# Mean nearest-neighbour distance and surface energy of films with (11-20) faces that contain selenium

All 9 films with (11-20) faces that contain selenium in the table were run with PET-OMat-S in UPET 0.3.1, and the columns give mean nearest-neighbour distance and surface energy.

| crystal | crystal structure | film | mean nearest-neighbour distance (Å) | surface energy (J/m²) |
|---|---|---|---|---|
| ZnCuSeS(11-20) | P3m1 | 7.6 Å | 2.279 | 0.39 |
| NaCrSe2(11-20) | R-3m | 7.4 Å | 2.574 | 0.59 |
| Pb2SeS(11-20) | R-3m | 6.5 Å | 2.831 | 0.52 |
| NiTeSe(11-20) | P3m1 | 9.3 Å | 2.397 | 0.60 |
| Mn2SeS(11-20) | P3m1 | 8.0 Å | 2.421 | 0.37 |
| Zn5Se2S3(11-20) | R3m | 7.9 Å | 2.336 | 0.32 |
| ZnCdSeS(11-20) | R3m | 4.0 Å | 2.405 | 0.18 |
| MgPbSeS(11-20) | R3m | 8.1 Å | 2.559 | 0.29 |
| ZnCdHgSe3(11-20) | P3m1 | 4.3 Å | 2.511 | 0.15 |

Of all entries, Pb2SeS(11-20) shows the largest mean nearest-neighbour distance, 2.831 Å, and ZnCuSeS(11-20) the smallest, 2.279 Å. No clear trend links surface energy to mean nearest-neighbour distance in this set.